### Data set: density of states near the Fermi level and substitution energy of point defects in crystals that contain indium

For each of 8 point defects in crystals that contain indium, the file records the density of states near the Fermi level and substitution energy as calculated with r2SCAN using GPAW.

| crystal | crystal structure | defect | DOS within 0.4 eV of the Fermi level (states/eV per atom) | substitution energy (eV) |
|---|---|---|---|---|
| InB2As2P | P3m1 | Zn-doped, cell of 24 atoms | 0.129 | -0.46 |
| InAuSb2 | P3m1 | Hg-doped, cell of 36 atoms | 0.547 | -0.06 |
| InIr3 | Cu3Au type | Zn-doped, cell of 32 atoms | 0.935 | -0.03 |
| LuInAu2 | Heusler | Pb-doped, cell of 32 atoms | 0.331 | 0.65 |
| In2Au | antifluorite | Si-doped, cell of 24 atoms | 0.312 | 1.19 |
| InSnO4 | I-4m2 | Pb-doped, cell of 30 atoms | 1.041 | 2.71 |
| In3AsP2 | P-3m1 | C-doped, cell of 24 atoms | 0.444 | 3.53 |
| InH2F | P4/mmm | S-doped, cell of 32 atoms | 0.106 | 4.26 |

No consistent link between substitution energy and density of states near the Fermi level is apparent in these data. S-doped InH2F has the highest substitution energy of all entries, at 4.26 eV. At the other end is Zn-doped InB2As2P, with -0.46 eV. Only neutral defects are included. Their energies are for atoms exchanged with the pure elements.